How crystals that contain aluminium compare in effective electron mass and minimum optical phonon frequency

This table gathers 10 crystals that contain aluminium and gives the effective electron mass and minimum optical phonon frequency of each, as r2SCAN+D3(BJ)-ATM predicts them in the unnamed code.

| crystal | structure | electron mass (mₑ) | min. optical phonon at Γ (cm⁻¹) |
|---|---|---|---|
| AlGa2As2P | P3m1 | 0.13 | 63.9 |
| Ba2TaAlO6 | Fm-3m | 0.92 | 142.1 |
| Al3InN4 | P3m1 | 0.30 | 97.6 |
| AlCdNO | Pmc2_1 | 0.24 | 70.5 |
| CaAlAsO | P6_3mc | 0.32 | 80.3 |
| AlGaAu2O4 | R-3m | 0.47 | 54.7 |
| AlIn3P4 | P-43m | 0.15 | 69.1 |
| LaScAl2O6 | P4/mmm | 0.83 | -247.0 |
| Al3CuP2Se2 | P-4m2 | 0.41 | 64.0 |
| Al3Sb2As | P3m1 | 0.21 | 35.4 |

No crystal here has an effective electron mass above that of Ba2TaAlO6, 0.92 mₑ, and none falls below that of AlGa2As2P, 0.13 mₑ. In these crystals, the effective electron mass does not follow the minimum optical phonon frequency in any clear way. The 5 crystals that contain oxygen have a mean effective electron mass of 0.56 mₑ, while the others average 0.24 mₑ. Readers should treat any negative entry in the phonon table as an imaginary frequency. Its presence means that this arrangement of atoms is not a stable one.